12 crystals of space group Cm were calculated with rev-vdW-DF2 in VASP. The table gives their volume per atom and effective hole mass.

| crystal | volume per atom (Å³) | hole mass (mₑ) |
|---|---|---|
| In4Se3S | 29.034 | 0.1 |
| Ga4Se3S | 24.101 | 0.2 |
| Bi5SbTe2S7 | 27.823 | 0.3 |
| Hf2Se3S | 24.155 | 0.3 |
| Ga3In5S8 | 24.595 | 0.3 |
| Al5In3Se8 | 26.796 | 0.3 |
| Zr2Se3S | 24.536 | 0.3 |
| Al4Se3S | 24.239 | 0.5 |
| Sn8TeO7 | 23.167 | 0.9 |
| Mo4Se7S | 20.164 | 1.0 |
| GeSnO2 | 16.560 | 1.1 |
| B5SbN6 | 11.357 | 1.3 |

In4Se3S has the largest volume per atom in the table, 29.034 Å³, and B5SbN6 the smallest, 11.357 Å³. As a rule, the entries with larger volumes per atom show smaller effective hole masses. Compare Bi5SbTe2S7 with Ga4Se3S: volume per atom 27.823 Å³ and 24.101 Å³, effective hole mass 0.3 mₑ and 0.2 mₑ. Here the larger volume per atom comes with the larger effective hole mass.